Computed lattice parameter a and density for a set of crystals of space group Pm that contain carbon

Here we look at 8 crystals of space group Pm that contain carbon. For each of them the table gives the lattice parameter a and density, calculated with PBEsol in SIESTA.

| crystal | a (Å) | density (g/cm³) |
|---|---|---|
| Ta4Nb2CN5 | 5.193 | 12.076 |
| Hf2Ta3V3C8 | 6.212 | 11.254 |
| SiSnPbC | 5.765 | 6.618 |
| Nb3Si5Ge4C4 | 5.165 | 5.669 |
| WSiC2O8 | 5.185 | 4.933 |
| Si4Sn3C | 5.684 | 4.536 |
| Si4GeSnC2 | 6.019 | 4.130 |
| Si4Ge2SnC | 6.206 | 4.118 |

In this table the lattice parameter a and the density show no clear relation to each other.